Indium-doped crystals compared by distance to the site's neighbours, maximum gap near the Fermi level and substitution energy

For 11 indium-doped crystals, we calculated the distance to the site's neighbours, maximum gap near the Fermi level and substitution energy with r2SCAN, using the unnamed plane-wave code. The results are collected in the table that follows.

| crystal | crystal structure | defect | mean distance to neighbours (Å) | max. gap near the Fermi level (eV) | substitution energy (eV) |
|---|---|---|---|---|---|
| Mg2SiO4 | P-3m1 | In-doped, cell of 42 atoms | 2.036 | 4.834 | 7.7 |
| MnSiN2 | Pna2_1 | In-doped, cell of 32 atoms | 2.095 | 2.138 | 4.6 |
| Ba2ZnAsN | P2_1/m | In-doped, cell of 40 atoms | 2.110 | 0.700 | 0.9 |
| ZnCu2SiS4 | Pmn2_1 | In-doped, cell of 32 atoms | 2.642 | 0.564 | 1.7 |
| HfSnO4 | P-42_1m | In-doped, cell of 24 atoms | 2.151 | 3.170 | 7.9 |
| MgGeP2 | I-42d | In-doped, cell of 40 atoms | 2.527 | 1.786 | 1.8 |
| MoSiSn | P3_212 | In-doped, cell of 27 atoms | 2.813 | 0.256 | -0.1 |
| Sr2Ti3O8 | C2/m | In-doped, cell of 26 atoms | 2.178 | 2.311 | 7.1 |
| GaAs | wurtzite | In-doped, cell of 36 atoms | 2.596 | 0.863 | 0.3 |
| ZrSiO4 | I4_1/a | In-doped, cell of 60 atoms | 2.014 | 4.655 | 6.6 |
| Cd4Te3Se | Pm | In-doped, cell of 32 atoms | 2.868 | 0.618 | 0.9 |

Crystals with a larger maximum gap near the Fermi level tend to have a smaller distance to the site's neighbours. The tendency does not hold everywhere. Compared with In-doped MnSiN2, In-doped HfSnO4 has a larger maximum gap near the Fermi level (3.170 eV against 2.138 eV) but a larger distance to the site's neighbours (2.151 Å against 2.095 Å).